The table below covers 11 crystals of space group P-3m1. The shear modulus and density in it were calculated with SevenNet-0, using SevenNet.

| crystal | shear modulus (GPa) | density (g/cm³) |
|---|---|---|
| LaTiAl2O6 | 60.9 | 4.839 |
| VMnSb2 | 23.3 | 7.115 |
| LuYO3 | 40.2 | 7.796 |
| WMo2N3 | 129.5 | 11.278 |
| Ti2MoN3 | 90.9 | 6.613 |
| Li5Al4 | 16.1 | 1.635 |
| Be2AlNi3 | 32.5 | 6.112 |
| Hf2MoN3 | 36.5 | 12.218 |
| Sc2AlN3 | 105.7 | 4.203 |
| Ba2CaHf3O9 | 89.1 | 7.589 |
| Zr2MoN3 | 39.2 | 7.688 |

If you try to match shear modulus against density, nothing systematic comes out here. For the shear modulus, the 5 crystals that contain nitrogen give a mean of 80.4 GPa, and all the others a mean of 43.7 GPa.